For 7 films that contain hafnium, mean nearest-neighbour distance, surface energy and density of states near the Fermi level were computed with r2SCAN, using the unnamed code, and are collected below.

| crystal | crystal structure | film | mean nearest-neighbour distance (Å) | surface energy (J/m²) | DOS within 0.2 eV of the Fermi level (states/eV per atom) |
|---|---|---|---|---|---|
| Hf2Ti2C3N(11-20) | R-3m | 7.9 Å | 2.12 | 3.4 | 0.277 |
| Hf2TiN3(100) | P2_1/m | 5.4 Å | 2.01 | 2.7 | 0.334 |
| Hf2NbVN4(010) | Cm | 6.2 Å | 2.02 | 2.7 | 0.380 |
| HfTiNbN3(11-20) | P3m1 | 7.7 Å | 2.05 | 2.6 | 0.453 |
| Hf2Ta3(001) | C2/m | 14.5 Å | 2.79 | 2.3 | 1.119 |
| HfN(10-10) | NiAs type | 10.8 Å | 2.22 | 2.2 | 0.358 |
| HfCu2P2(0001) | P-3m1 | 12.1 Å | 2.33 | 0.7 | 0.140 |

- On the whole, mean nearest-neighbour distance and surface energy move in opposite directions. Where the mean nearest-neighbour distance is larger, the surface energy is mostly lower.
- Compared with Hf2TiN3(100), Hf2Ti2C3N(11-20) has a larger mean nearest-neighbour distance, 2.12 Å against 2.01 Å, and nevertheless a higher surface energy, 3.4 J/m² against 2.7 J/m².
- Averaged over the 3 crystals that contain titanium, the surface energy is 2.9 J/m². The remaining crystals average 2.0 J/m².